Here are 18 crystals of three elements. Their shear modulus, elastic constant C13, elastic constant C33 and transverse speed of sound were calculated with PET-MAD-S 1.6 in UPET 0.3.1.

```
crystal    structure  shear modulus (GPa)  C13 (GPa)  C33 (GPa)  transverse speed of sound (km/s)
ZnPtAs2          R3m                   11      70.43        105                             1.203
Cd2Hg5Se7        R3m                   13      32.99         73                             1.354
Cd2AsCl         P3m1                   10      17.76         31                             1.476
CdSn2As2        R-3m                   15      33.58         67                             1.510
MgPb2Se3       P-3m1                   26      39.95         87                             1.927
Na2Zr3Cl8        R3m                   14      17.29         50                             2.073
Ru3SiGe4        P3m1                   37      90.25        219                             2.244
Lu2ScGa9       P-3m1                   53      38.15        143                             2.570
YAgS2        P-42_1m                   33      48.82        104                             2.589
Cu3AsS4        I-42m                   33      66.88        105                             2.689
ZnGeAs2        I-42d                   39      47.77         99                             2.716
Hf2TiC3        P-3m1                  177     107.45        434                             4.133
Y5Al2N7         R-3m                   97      80.40        367                             4.195
V4MoSi3       I4/mcm                  115      89.13        351                             4.379
YSc2N3         P-3m1                  144      72.61        382                             5.402
Sc3BN4        I4/mmm                  125     131.31        601                             5.595
MgSiN2          P3m1                   98      55.38        369                             5.623
B6P5N           P31m                  174      36.21        492                             7.570
```

The highest elastic constant C13 belongs to Sc3BN4 (131.31 GPa) and the lowest to Na2Zr3Cl8 (17.29 GPa). The elastic constant C13 and the elastic constant C33 tend to move together: higher elastic constant C13, higher elastic constant C33.

ZnPtAs2 breaks the pattern relative to B6P5N, with a higher elastic constant C13 (70.43 GPa vs 36.21 GPa) but a lower elastic constant C33 (105 GPa vs 492 GPa). Averaged over the 3 crystals that contain cadmium, the elastic constant C13 is 28.11 GPa, against 66.14 GPa for the rest.